## Table of distance to the site's neighbours, change in volume per atom and density of states near the Fermi level for point defects in crystals that contain phosphorus

For 14 point defects in crystals that contain phosphorus, we calculated the distance to the site's neighbours, change in volume per atom and density of states near the Fermi level with r2SCAN in the unnamed plane-wave code, and the results are gathered in the table below.

\begin{tabular}{lrrrrr}
\hline
crystal & crystal structure & defect & mean distance to neighbours (Å) & change in volume (\%) & DOS within 0.4 eV of the Fermi level (states/eV per atom) \\
\hline
ThNi2P2 & P4/nmm & 25\% Ba & 3.1916 & 2.58 & 0.381 \\
SnP & rock salt & Sb-doped, cell of 32 atoms & 2.7825 & 0.28 & 0.312 \\
In3Sb2P & P3m1 & Hg-doped, cell of 24 atoms & 2.7651 & -0.61 & 0.135 \\
Ga4In2Sb3P3 & Pmm2 & Cd-doped, cell of 24 atoms & 2.7056 & -1.08 & 0.095 \\
TaNbP2 & Cm & Hf-doped, cell of 36 atoms & 2.5781 & 0.67 & 0.212 \\
HfP & P6\_3/mmc & S-doped, cell of 32 atoms & 2.5758 & -0.26 & 0.288 \\
AlP & NiAs type & 6.25\% Si & 2.5688 & 0.83 & 0.198 \\
CuPSe & Pnma & Zn-doped, cell of 24 atoms & 2.4326 & 1.36 & 0.187 \\
SrCuP & P6\_3/mmc & Ge-doped, cell of 24 atoms & 2.4247 & 1.53 & 0.136 \\
BaZn2P2 & I4/mmm & 10\% Ga & 2.4235 & 0.34 & 0.130 \\
Al2Ga2AsPN2 & P2 & Si-doped, cell of 32 atoms & 2.3615 & 0.42 & 0.153 \\
InP & rock salt & 6.25\% Fe & 2.3166 & -1.52 & 0.455 \\
LiFeP & P4/nmm & Cu-doped, cell of 24 atoms & 2.3044 & 0.23 & 0.350 \\
Nb4PC2S & P-6m2 & B-doped, +2.4\% biaxial strain in the (0001) plane, cell of 32 atoms & 2.2793 & 0.26 & 0.353 \\
\hline
\end{tabular}

Among these crystals, InP with 6.25% Fe has the highest density of states near the Fermi level, at 0.455 states/eV per atom, and Cd-doped Ga4In2Sb3P3 the lowest density of states near the Fermi level, at 0.095 states/eV per atom. The distance to the site's neighbours does not follow the density of states near the Fermi level in any clear way across this table.